**Computed longitudinal speed of sound, formation energy, elastic constant C11 and bulk modulus for a set of crystals of three elements**

The following table contains calculated values of longitudinal speed of sound, formation energy, elastic constant C11 and bulk modulus for 12 crystals of three elements. The calculations were carried out in MACE with MACE-MPA-0.

| crystal | longitudinal speed of sound (km/s) | formation energy (eV/atom) | C11 (GPa) | bulk modulus (GPa) |
|---|---|---|---|---|
| Ti2NbN3 (P-3m1) | 8.496 | -1.5276 | 462.1 | 270.54 |
| NbCrN2 (R-3m) | 7.219 | -0.6736 | 384.7 | 275.92 |
| SrHfO3 (cubic perovskite) | 6.344 | -3.5229 | 333.0 | 163.80 |
| AlRuO3 (cubic perovskite) | 7.029 | -1.1628 | 310.3 | 184.67 |
| TiCo4W (F-43m) | 5.466 | -0.1181 | 299.8 | 208.57 |
| B2TeC (I-42d) | 7.487 | 0.5053 | 293.6 | 173.35 |
| NbAl5Ir2 (I4/mmm) | 5.688 | -0.6351 | 269.5 | 151.16 |
| CoCuPd (P3m1) | 5.054 | 0.1051 | 265.1 | 160.99 |
| ScIn3O6 (P-3m1) | 6.021 | -2.1111 | 229.9 | 147.01 |
| Li2LaAl3 (P6/mmm) | 5.710 | -0.3058 | 101.8 | 54.42 |
| Si3Pb3N8 (P-6) | 4.056 | 0.0274 | 100.5 | 65.05 |
| La3InC (Pm-3m) | 3.712 | -0.3668 | 89.8 | 51.07 |

A higher elastic constant C11 mostly goes with a higher bulk modulus in this table, but not in every case. An exception to this tendency is formed by SrHfO3 and TiCo4W. The elastic constant C11 of SrHfO3 is higher (333.0 GPa against 299.8 GPa), yet its bulk modulus (163.80 GPa) is lower than that of TiCo4W (208.57 GPa). When the mean elastic constant C11 is taken separately, 372.1 GPa is obtained for the 3 crystals that contain niobium and 224.9 GPa for the others.